Using GPAW with r2SCAN, we obtained the mean nearest-neighbour distance, minimum optical phonon frequency and maximum zone-centre phonon frequency without LO shift of 12 crystals of space group P-4m2, listed below.

```
crystal     mean nearest-neighbour distance (Å)  min. optical phonon at Γ (cm⁻¹)  max. phonon at Γ, no LO shift (cm⁻¹)
AlGaIn2As4                                 2.52                            51.28                                 361.4
InAlSb2                                    2.72                            54.37                                 312.6
GaBSb2                                     2.41                            80.07                                 525.8
SiGe3                                      2.42                            95.30                                 404.7
Al2AsP                                     2.40                           130.77                                 415.9
Si3Ge                                      2.37                           132.15                                 494.3
Ge3Sn                                      2.53                            67.11                                 264.6
AlBP2                                      2.12                           203.63                                 672.8
GaAlP2                                     2.37                           130.02                                 437.4
Zn3HgSe4                                   2.48                            26.71                                 228.2
ZnHgSe2                                    2.52                            30.97                                 197.8
TiSiC2                                     1.94                           275.40                                 768.2
```

As a general tendency, the mean nearest-neighbour distance is smaller in crystals whose maximum zone-centre phonon frequency without LO shift is higher. Compare InAlSb2 and ZnHgSe2: the maximum zone-centre phonon frequency without LO shift is higher for InAlSb2 (312.6 cm⁻¹ against 197.8 cm⁻¹), while the mean nearest-neighbour distance of InAlSb2 is larger (2.72 Å against 2.52 Å). At the two ends of the mean nearest-neighbour distance range sit InAlSb2, with 2.72 Å, and TiSiC2, with 1.94 Å.